Density of states near the Fermi level and maximum shift of a host atom of titanium vacancies in crystals that contain carbon

For 7 titanium vacancies in crystals that contain carbon, PBEsol calculations in the unnamed plane-wave code yield the density of states near the Fermi level and maximum shift of a host atom shown in the table.

```
crystal    crystal structure                                                               defect  DOS within 0.4 eV of the Fermi level (states/eV per atom)  max. shift of a host atom (Å)
Ti7TaC4                  R3m                           Ti vacancy (site 3 of 3), cell of 23 atoms                                                       0.61                            0.1
Ti4HgPbC2              P-6m2                           Ti vacancy (site 2 of 2), cell of 31 atoms                                                       0.53                            0.1
TiTaNb2C4               P2/m                                         Ti vacancy, cell of 31 atoms                                                       0.29                            0.1
TiNbC2                P4/mmm                                         Ti vacancy, cell of 31 atoms                                                       0.28                            0.1
TiTaC2                  R-3m                                         Ti vacancy, cell of 27 atoms                                                       0.24                            0.1
TiC                     R-3m  Ti vacancy, +3% biaxial strain in the (111) plane, cell of 31 atoms                                                       0.24                            0.1
Ti2CN                   C2/m                   Ti vacancy (next to 4 C and 2 N), cell of 31 atoms                                                       0.24                            0.1
```

In this set the maximum shift of a host atom does not follow the density of states near the Fermi level in any clear way.